### Computed values for crystals that contain silicon: elastic constant C44, density and mean nearest-neighbour distance

For 13 crystals that contain silicon, the elastic constant C44, density and mean nearest-neighbour distance were calculated with PBE using CP2K, and the results are collected in the following table.

```
crystal      structure  C44 (GPa)  density (g/cm³)  mean nearest-neighbour distance (Å)
Rb2PtSi2         P-3m1          1             3.34                               2.7320
GaSi       zinc blende          1             3.57                               2.4539
SiSn2Pb7           R3m         12             7.09                               2.9114
NiPdSi4           R-3m         23             5.12                               2.3903
SiGe9              R3m         42             4.77                               2.4790
CoIr2Si6        I4/mmm         54             7.69                               2.4014
Si4GeC            P3m1         63             3.12                               2.1875
Si7Ge            P-43m         74             2.69                               2.3761
LuCo2SiGe         I4mm         93             8.84                               2.4134
Co3IrSi4            R3         96             8.62                               2.3436
ZnSiN2           P-6m2        111             4.84                               1.9355
HfSiO4        I4_1/amd        112             6.90                               1.7174
Si4SnC5            R3m        130             4.15                               1.9110
```

Little separates GaSi and LuCo2SiGe in mean nearest-neighbour distance (2.4539 Å and 2.4134 Å), but their elastic constant C44 clearly differs, at 1 GPa and 93 GPa respectively. The mean nearest-neighbour distance and the elastic constant C44 tend to move in opposite directions: most crystals with a larger mean nearest-neighbour distance have a lower elastic constant C44. A case that does not fit is that of LuCo2SiGe and NiPdSi4. The mean nearest-neighbour distance is 2.4134 Å for LuCo2SiGe and 2.3903 Å for NiPdSi4, and the elastic constant C44 is 93 GPa and 23 GPa, so the crystal with the larger mean nearest-neighbour distance here has the higher elastic constant C44.

With PBE, calculated volumes are usually a little larger than measured ones. The densities are correspondingly slightly too low.